### Crystals of space group Cm compared by formation energies

Using VASP and PBEsol, the formation energies were calculated for 11 crystals of space group Cm, as listed in the table below. The mean atomic mass in the table is not a calculated result. It follows directly from the formula.

| crystal | formation energy (eV/atom) | mean atomic mass (u) |
|---|---|---|
| Ti2FeSeS3 | -1.1861 | 46.7 |
| Cd4TeSe2S | -0.5059 | 95.9 |
| Ta2NbW3C6 | -0.2239 | 89.9 |
| Ge7C | 0.2712 | 65.1 |
| Al6GaAs6N | -0.4511 | 49.7 |
| In6SbAs4P | -0.1562 | 95.1 |
| Al5As2P3 | -0.5140 | 37.8 |
| CrNi10W | 0.0041 | 68.6 |
| Ni3Cu5 | 0.0158 | 61.7 |
| Si8SnC3 | 0.1482 | 31.6 |
| MgAl4SnN6 | -1.1499 | 27.9 |

Looking at the formation energy, Ti2FeSeS3 is at the low end of the table with -1.1861 eV/atom and Ge7C at the high end with 0.2712 eV/atom. Knowing the formation energy of a crystal in this table tells you little about its mean atomic mass.